Computed bulk modulus, formation energy and Debye temperature for crystals that contain silicon

The bulk modulus, formation energy and Debye temperature reported here for 16 crystals that contain silicon are calculated values. They were obtained with UPET 0.3.1, using PET-OMAD-S.

| crystal | structure | bulk modulus (GPa) | formation energy (eV/atom) | elastic Debye temperature (K) |
|---|---|---|---|---|
| PdPtSi2 | Pmn2_1 | 172.7 | -0.690 | 344 |
| LuOs2Si2 | I4/mmm | 173.1 | -0.637 | 308 |
| Si3Ge2Sn | Imm2 | 69.6 | 0.069 | 342 |
| CdSiN2 | P3m1 | 155.3 | -0.238 | 493 |
| Mg3ZnSi4N8 | P1 | 177.3 | -1.215 | 814 |
| ZrNbSi2 | Pmmm | 149.6 | -0.504 | 384 |
| InAg6Si | P4/mmm | 104.0 | 0.040 | 194 |
| TiSi | Cmmm | 134.1 | -0.623 | 463 |
| TaMoSi | Fmmm | 213.2 | -0.484 | 411 |
| ZnHgSiSe2S2 | P-4 | 39.0 | -0.484 | 227 |
| Cd4Si2GeSnN8 | P1 | 155.5 | -0.317 | 462 |
| RuWSi | half-Heusler | 235.4 | -0.112 | 321 |
| Hf3WSi5Ge3 | P2 | 144.6 | -0.463 | 423 |
| Ca2Si | antifluorite | 41.9 | -0.466 | 361 |
| Ta12Si2GeSn | Fm-3 | 187.5 | -0.227 | 306 |
| TaSi2C3 | I-4m2 | 206.8 | 0.024 | 521 |

Of the crystals listed, Si3Ge2Sn has the highest formation energy (0.069 eV/atom) and Mg3ZnSi4N8 the lowest formation energy (-1.215 eV/atom). Within this set, the Debye temperatures and formation energies show no evident correlation. Comparable values of the Debye temperature are obtained for PdPtSi2 and Si3Ge2Sn (344 K and 342 K). Their formation energies, however, are clearly different: -0.690 eV/atom for PdPtSi2 and 0.069 eV/atom for Si3Ge2Sn. The 3 crystals that contain tin have a mean formation energy of -0.158 eV/atom, whereas the mean for the remaining crystals is -0.450 eV/atom.